Distance to the site's neighbours and change in volume per atom of point defects in crystals that contain platinum

The table below lists the distance to the site's neighbours and change in volume per atom of 7 point defects in crystals that contain platinum, and every value in it was calculated with MACE-MPA-0 in MACE.

| crystal | crystal structure | defect | mean distance to neighbours (Å) | change in volume (%) |
|---|---|---|---|---|
| NiPtSi2 | Pmn2_1 | 25% Fe | 2.50 | -3.4 |
| PtRu2 | R32 | 12.5% Ni | 2.68 | -1.1 |
| Pd2Pt | P-3m1 | Cu-doped, cell of 27 atoms | 2.76 | -0.9 |
| PtAs2 | Pa-3 | S-doped, cell of 24 atoms | 2.48 | -0.5 |
| AgPt3 | Cu3Au type | 8.33% Ga | 2.80 | -0.3 |
| Cu3Pt | Cu3Au type | Pd-doped, cell of 32 atoms | 2.68 | 0.9 |
| Co3Ni3Pt2 | Pmmm | 8.33% Pd | 2.66 | 1.3 |

Reading down the column, we find that the distance to the site's neighbours is largest for AgPt3 with 8.33% Ga, at 2.80 Å, and smallest for S-doped PtAs2, at 2.48 Å. If we compare the change in volume per atom with the distance to the site's neighbours, no clear pattern appears in these data.